Calculated maximum gap near the Fermi level, defect formation energy and maximum atomic spin moment of point defects in crystals that contain oxygen

We calculated the maximum gap near the Fermi level, defect formation energy and maximum atomic spin moment of 9 point defects in crystals that contain oxygen. The method was PBE, and the runs were done in SIESTA.

```
crystal    crystal structure                                             defect  max. gap near the Fermi level (eV)  defect formation energy (eV)  max. spin moment of an atom (μB)
MgZnW2O8                  P2          W vacancy (site 2 of 2), cell of 23 atoms                                 2.2                          16.7                             1.273
Zr3GeO8                I-42m         Zr vacancy (8-fold site), cell of 23 atoms                                 3.7                          16.6                             0.554
LuScTa2O8                 C2         Ta vacancy (site 2 of 2), cell of 23 atoms                                 3.0                          16.4                             1.050
ZrHfSi2O8              I-4m2         Si vacancy (site 1 of 2), cell of 35 atoms                                 3.6                          14.1                             0.849
ScAl2GaO6                 R3                       Sc vacancy, cell of 39 atoms                                 3.7                          12.7                             0.492
Al2O3                   R-3c                       Al vacancy, cell of 39 atoms                                 5.4                          11.6                             0.416
ScAlGa2O6                 R3                       Al vacancy, cell of 39 atoms                                 3.7                          11.3                             0.289
Sc2FeBiO6                 R3  Bi-on-Sc antisite (site 1 of 2), cell of 40 atoms                                 0.9                           7.0                             3.942
NiO                     R-3m                       Ni vacancy, cell of 27 atoms                                 0.4                           0.7                             1.401
```

The Al vacancy in Al2O3 has the largest maximum gap near the Fermi level here, 5.4 eV. The Ni vacancy in NiO has the smallest, 0.4 eV. Now compare the maximum gap near the Fermi level with the maximum atomic spin moment. Crystals whose maximum gap near the Fermi level is larger mostly have a smaller maximum atomic spin moment. This is a tendency, not a strict rule. The Al vacancy in Al2O3 and the Al vacancy in ScAlGa2O6 break the pattern. The maximum gap near the Fermi level of the Al vacancy in Al2O3 is larger: 5.4 eV against 3.7 eV. But its maximum atomic spin moment is larger: 0.416 μB against 0.289 μB. Take the 3 crystals that contain aluminium as one group. Their maximum gap near the Fermi level averages 4.3 eV. Everything else averages 2.3 eV.

We treat the defects as neutral. Each energy assumes the atoms come from or go to the pure elements.